# Electron affinity, ionisation energy and minimum direct gap in a set of films that contain magnesium

The table below gives the electron affinity, ionisation energy and minimum direct gap of 16 films that contain magnesium. I calculated all values with LDA in SIESTA. I took the structures from an earlier relaxation with PBE.

| crystal | crystal structure | film | electron affinity (eV) | ionisation energy (eV) | minimum direct gap (eV) |
|---|---|---|---|---|---|
| SrMgF4(010) | Cmc2_1 | 22.1 Å | 1.9 | 7.966 | 6.073 |
| Mg3PN(100) | Pnma | 5.9 Å | 2.5 | 3.883 | 1.489 |
| MgO(11-20) | P6_3/mmc | 3.5 Å | 2.5 | 5.724 | 3.236 |
| Mg3ZnO4(100) | I4/mmm | 6.4 Å | 2.6 | 5.095 | 2.979 |
| Mg4Te3Se(010) | Cm | 4.5 Å | 3.2 | 6.129 | 3.029 |
| MgSiN2(110) | I-42d | 4.9 Å | 3.2 | 5.148 | 2.195 |
| MgCdTe2(11-20) | P3m1 | 4.6 Å | 3.2 | 5.927 | 2.694 |
| Mg3Se2S(11-20) | P3m1 | 4.2 Å | 3.4 | 6.594 | 3.271 |
| MgZn4S5(11-20) | R3m | 7.8 Å | 3.5 | 6.276 | 2.819 |
| MgZnO2(11-20) | P3m1 | 4.9 Å | 3.6 | 5.824 | 2.223 |
| MgGeN2(100) | Pna2_1 | 5.6 Å | 3.6 | 5.068 | 1.537 |
| MgCd2Te3(11-20) | P3m1 | 7.0 Å | 3.9 | 5.619 | 1.763 |
| MgCd3HgTe5(100) | Imm2 | 7.0 Å | 4.0 | 5.349 | 1.391 |
| Mg7Zn2O9(110) | – | 14 Å, Zn at the surface | 4.3 | 5.482 | 1.252 |
| MgSnAs2(110) | I-42d | 8.7 Å | 4.5 | 5.306 | 0.967 |
| MgGaInO4(11-20) | R3m | 5.1 Å | 4.6 | 5.998 | 1.376 |

A larger electron affinity usually goes with a smaller minimum direct gap in this table. Compared with Mg3PN(100), MgZn4S5(11-20) has a larger electron affinity, 3.5 eV against 2.5 eV. Its minimum direct gap, however, is larger: 2.819 eV for MgZn4S5(11-20) and 1.489 eV for Mg3PN(100). The minimum direct gap is largest for SrMgF4(010) and smallest for MgSnAs2(110), with values of 6.073 eV and 0.967 eV.